### Table of calculated density of states near the Fermi level and mean nearest-neighbour distance: crystals that contain ruthenium

Listed below are the density of states near the Fermi level and mean nearest-neighbour distance of 9 crystals that contain ruthenium, as calculated with r2SCAN in VASP. The mean atomic mass is not a result of the calculations but follows directly from the chemical formula.

```
crystal	structure	DOS within 0.2 eV of the Fermi level (states/eV per atom)	mean nearest-neighbour distance (Å)	mean atomic mass (u)
Co5RuW2	Amm2	0.85	2.5000	95.4
RuW3	P2/m	0.81	2.6919	163.1
RuGe	Pnma	0.78	2.4956	86.8
Ta3NbRu4	I4/mmm	0.77	2.7128	130.0
Al3Ru	R-3m	0.41	2.6082	45.5
Na4PtRuSb4	C2/m	0.35	2.8345	87.5
TiNbAl3IrRu4	Amm2	0.33	2.5660	81.8
Al2CuRu	P4/mmm	0.28	2.5646	54.6
TaRuCN	P6_3mc	0.18	2.0229	77.0
```

Values of the density of states near the Fermi level range from 0.18 states/eV per atom for TaRuCN to 0.85 states/eV per atom for Co5RuW2. A broad positive relation between mean atomic mass and density of states near the Fermi level is seen: the crystals with a higher mean atomic mass mostly show a higher density of states near the Fermi level. An exception to this tendency is provided by TiNbAl3IrRu4 and Al3Ru: TiNbAl3IrRu4 has the higher mean atomic mass of the two (81.8 u against 45.5 u), yet its density of states near the Fermi level (0.33 states/eV per atom) is lower than that of Al3Ru (0.41 states/eV per atom). A mean density of states near the Fermi level of 0.34 states/eV per atom is obtained for the 3 crystals that contain aluminium, and one of 0.62 states/eV per atom for the rest. The density of states near the Fermi level of RuGe is 0.78 states/eV per atom, that of Na4PtRuSb4 is 0.35 states/eV per atom, although their mean atomic masses are close, at 86.8 u and 87.5 u.